Films that contain silicon, with calculated surface energy, mean nearest-neighbour distance, density of states at the Fermi level and work function

The table lists surface energy, mean nearest-neighbour distance, density of states at the Fermi level and work function for 8 films that contain silicon. All values were calculated with r2SCAN in the unnamed plane-wave code.

```
crystal,crystal structure,film,surface energy (J/m²),mean nearest-neighbour distance (Å),DOS at the Fermi level (states/eV per atom),work function (eV)
NbSiC2(11-20),R3m,9.6 Å,1.8,1.907,0.29,3.94
CoSi2(111),fluorite,12.4 Å,1.7,2.281,0.54,5.17
Co2NiSi6(100),I4/mmm,7.5 Å,1.8,2.292,0.54,5.11
NiPtSiGe(010),Pmc2_1,6.0 Å,1.9,2.319,0.49,4.78
NiPtSi2(010),Pmn2_1,16.2 Å,1.9,2.332,0.40,4.95
Si9Pb(11-20),R3m,7.9 Å,1.3,2.358,0.25,4.69
MoSi2(110),I4/mmm,13.5 Å,2.3,2.552,0.26,4.10
TiSi2(010),Immm,15.4 Å,1.9,2.609,0.52,4.36
```

A larger work function mostly goes with a higher density of states at the Fermi level in this table. NiPtSi2(010) goes against this: its work function is larger than that of TiSi2(010) (4.95 eV against 4.36 eV), yet its density of states at the Fermi level is lower (0.40 states/eV per atom against 0.52 states/eV per atom).